### Computed change in volume per atom and distance to the site's neighbours of point defects in crystals that contain silicon

The following change in volume per atom and distance to the site's neighbours of 7 point defects in crystals that contain silicon were calculated with GPAW 26.7.0 at the PBE level.

| crystal | crystal structure | defect | change in volume (%) | mean distance to neighbours (Å) |
|---|---|---|---|---|
| TiSi | Pnma | 25% Hf | 4.191 | 2.7093 |
| TiSiC2 | P6_3mc | 12.5% Sb | 2.861 | 2.1193 |
| NiPtSi2 | Pmc2_1 | 25% Cu | 1.384 | 2.6096 |
| SiGe | P2_1/m | As-doped, −1.2% biaxial strain in the (001) plane, cell of 32 atoms | 0.578 | 2.4976 |
| Si2GeC | R3m | 7.14% Al, +0.5% biaxial strain in the (0001) plane | 0.504 | 2.1889 |
| WSi2 | I4/mmm | 11.1% Ti | 0.321 | 2.6323 |
| SiSn | Pmma | 6.25% Ga | 0.305 | 2.5742 |

The table gives no sign of a systematic relation between change in volume per atom and distance to the site's neighbours.